### Volume per atom, bulk modulus, linear thermal expansion coefficient at 300 K and heat capacity at 300 K across crystals of space group Pm-3n

I calculated the volume per atom, bulk modulus, linear thermal expansion coefficient at 300 K and heat capacity at 300 K for 17 crystals of space group Pm-3n with PBEsol, using VASP, and put the results in the table below.

```
crystal  volume per atom (Å³)  bulk modulus (GPa)  linear thermal expansion at 300 K (×10⁻⁶/K)  isobaric heat capacity at 300 K (J/(K·mol of atoms))
Cr3Ge                   11.60              254.88                                         7.20                                                  22.8
V3Co                    12.09              231.43                                         6.92                                                  23.4
V3Si                    12.58              208.82                                         7.20                                                  23.2
V3As                    12.78              212.95                                         7.44                                                  22.5
V3Rh                    13.14              237.29                                         6.74                                                  23.6
Cr3Sn                   13.24              218.11                                         8.30                                                  23.6
V3Pt                    13.43              241.21                                         6.95                                                  24.1
V3Au                    13.89              212.02                                         7.84                                                  24.6
Mo3Si                   14.37              268.94                                         5.77                                                  22.9
Mo3Ge                   14.81              258.77                                         6.31                                                  23.6
GaMo3                   14.85              249.41                                         6.26                                                  23.6
AlMo3                   14.92              240.51                                         5.85                                                  22.8
Ti3Pt                   15.41              172.56                                         9.06                                                  24.4
Ti3Hg                   16.79              132.49                                         9.76                                                  24.3
Ti3Sb                   17.11              129.82                                         9.56                                                  24.9
Ta3Sb                   18.01              203.77                                         6.96                                                  24.5
Zr3Au                   20.24              129.87                                         8.80                                                  25.1
```

There is a general tendency for the bulk modulus to be lower where the linear thermal expansion coefficient at 300 K is larger, with some exceptions. It doesn't hold for Cr3Ge and V3Rh. With 7.20 ×10⁻⁶/K against 6.74 ×10⁻⁶/K, Cr3Ge has the larger linear thermal expansion coefficient at 300 K of the two, yet its bulk modulus (254.88 GPa) is higher than that of V3Rh (237.29 GPa).